Computed density and lattice parameter a for a set of crystals of space group P6_3/mmc that contain strontium

Here the calculated density and lattice parameter a are shown for 6 crystals of space group P6_3/mmc that contain strontium. The values come from CHGNet 0.3.0 calculations carried out in the chgnet package. The mean atomic mass follows from the formula of each crystal, so it is known before any calculation is run.

| crystal | density (g/cm³) | a (Å) | mean atomic mass (u) |
|---|---|---|---|
| Sr | 2.65 | 4.26 | 87.6 |
| SrTiO3 | 4.80 | 5.63 | 36.7 |
| SrMnO3 | 5.15 | 5.52 | 38.1 |
| SrIn2As2 | 5.17 | 4.39 | 93.4 |
| Ba3SrNb2O9 | 5.31 | 6.08 | 55.3 |
| SrAgAs | 5.92 | 4.56 | 90.1 |

In this table, a larger lattice parameter a mostly goes along with a lower mean atomic mass. This does not hold for SrIn2As2 and Sr. Although SrIn2As2 has the larger lattice parameter a of the two (4.39 Å against 4.26 Å), its mean atomic mass is higher, at 93.4 u against 87.6 u. If only the 3 crystals that contain oxygen are considered, the mean lattice parameter a is 5.74 Å. The remaining crystals give a mean of 4.40 Å.